## Calculated minimum direct gap, ionisation energy and electron affinity for films that contain oxygen

I ran 7 films that contain oxygen through CP2K at the revPBE+D3(BJ) level. The table gives their minimum direct gap, ionisation energy and electron affinity. All crystal structures come from an earlier relaxation with PBE.

| crystal | crystal structure | film | minimum direct gap (eV) | ionisation energy (eV) | electron affinity (eV) |
|---|---|---|---|---|---|
| Ba2PbO4(001) | I4/mmm | 20.1 Å | 1.1 | 3.8 | 2.63 |
| GaInCu2O4(11-20) | P-3m1 | 8.0 Å | 0.2 | 4.5 | 4.32 |
| LaGaO3(11-20) | R-3c | 5.6 Å | 3.0 | 5.7 | 2.76 |
| GaInO3(100) | C2/m | 12.9 Å | 1.7 | 6.6 | 4.94 |
| AlGaO3(11-20) | R-3 | 4.9 Å | 2.0 | 6.6 | 4.62 |
| Sn3PbO8(010) | Cmmm | 6.9 Å | 0.6 | 7.6 | 7.10 |
| SnSiO4(110) | I4_1/amd | 7.0 Å | 1.6 | 7.9 | 6.25 |

The electron affinity ranges from 2.63 eV for Ba2PbO4(001) to 7.10 eV for Sn3PbO8(010). If you sort by electron affinity, the ionisation energy mostly rises along with it. A larger electron affinity tends to mean a higher ionisation energy. LaGaO3(11-20) and GaInCu2O4(11-20) are a counterexample. With 4.32 eV against 2.76 eV, GaInCu2O4(11-20) has the larger electron affinity. But its ionisation energy is lower: 4.5 eV, against 5.7 eV for LaGaO3(11-20).